The table below lists the refractive index and minimum direct gap of 7 crystals that contain hydrogen, calculated with r2SCAN+D4 in the unnamed plane-wave code.

| crystal | long-wavelength refractive index | minimum direct gap (eV) |
|---|---|---|
| LiH2N (I-4) | 1.617 | 4.14 |
| Li4AsH (I4_1/a) | 2.466 | 1.79 |
| Li4HN (I4_1/a) | 2.146 | 2.85 |
| HgH4C3I2N (P-1) | 1.924 | 2.61 |
| TeH3C4 (P2_1/c) | 1.967 | 2.17 |
| HgH4C3NF2 (P-1) | 1.761 | 2.80 |
| Li4PH (I4_1/a) | 2.363 | 2.02 |

Li4AsH came out with the highest refractive index, 2.466, while LiH2N had the lowest refractive index, 1.617. There was a general trend in the table for the minimum direct gap to be smaller when the refractive index was higher. Li4HN and HgH4C3I2N went against the tendency. The refractive index was higher for Li4HN (2.146) than for HgH4C3I2N (1.924), while the minimum direct gap of Li4HN (2.85 eV) was larger than that of HgH4C3I2N (2.61 eV). Averaged over the 4 crystals that contain nitrogen, the refractive index was 1.862. For the remaining crystals the mean was 2.265.